The table lists the maximum gap near the Fermi level and maximum atomic spin moment of 6 bismuth-doped crystals, calculated with PBEsol in GPAW 26.7.0. Relaxation of the structures was done separately, with PBE.

| crystal | crystal structure | defect | max. gap near the Fermi level (eV) | max. spin moment of an atom (μB) |
|---|---|---|---|---|
| MgF2 | Imma | Bi-doped, cell of 24 atoms | 3.919 | 0.323 |
| HfGeO4 | P6_3mc | Bi-doped, cell of 36 atoms | 3.356 | 0.156 |
| Si2GeO6 | C2 | Bi-doped, cell of 36 atoms | 3.086 | 0.141 |
| ZrHfO4 | I-4m2 | Bi-doped, cell of 30 atoms | 2.430 | 0.174 |
| MgTe | Cmc2_1 | Bi-doped, +1.5% biaxial strain in the (10-10) plane, cell of 32 atoms | 1.407 | 0.209 |
| SiGeO4 | P2_1/c | Bi-doped, cell of 48 atoms | 1.242 | 0.212 |

The maximum gap near the Fermi level ranges from 1.242 eV for Bi-doped SiGeO4 to 3.919 eV for Bi-doped MgF2. The maximum atomic spin moment does not follow the maximum gap near the Fermi level in any clear way here.